I calculated the band gap, Debye temperature and density of 14 crystals of two elements with LAK, using VASP, and the table lists the results. The mean atomic mass in the table is not a result of the calculations. It follows directly from the formula.

```
crystal,structure,band gap (eV),elastic Debye temperature (K),density (g/cm³),mean atomic mass (u)
HfN,rock salt,0.000,502.6,13.588,96.25
LaP,rock salt,0.412,335.5,4.906,84.94
FeSi,P2_13,0.572,763.5,6.386,41.97
FeSi,CsCl type,0.000,654.1,6.742,41.97
MgO,rock salt,5.946,967.5,3.605,20.15
BAs,zinc blende,1.740,709.0,5.055,42.87
GeTe,NiAs type,0.000,241.2,5.716,100.11
ScN,rock salt,0.587,921.8,4.213,29.48
Mg3As2,P-3m1,1.578,310.9,3.459,44.55
AlP,zinc blende,2.401,593.7,2.317,28.98
AlNi,CsCl type,0.000,571.9,5.877,42.84
InN,rock salt,0.529,483.1,8.203,64.41
AlSb,zinc blende,1.694,305.6,4.013,74.37
SnC7,P-43m,1.830,1014.3,5.080,25.35
```

The highest Debye temperature in the table belongs to SnC7 (1014.3 K), the lowest to GeTe (241.2 K). A higher Debye temperature mostly goes with a lower mean atomic mass in this table.

The mean atomic mass of HfN is higher than that of Mg3As2 (96.25 u against 44.55 u), even though HfN has the higher Debye temperature (502.6 K against 310.9 K). Likewise, FeSi (P2_13) runs against the tendency when set beside AlP: its Debye temperature is higher (763.5 K against 593.7 K), while its mean atomic mass is higher (41.97 u against 28.98 u).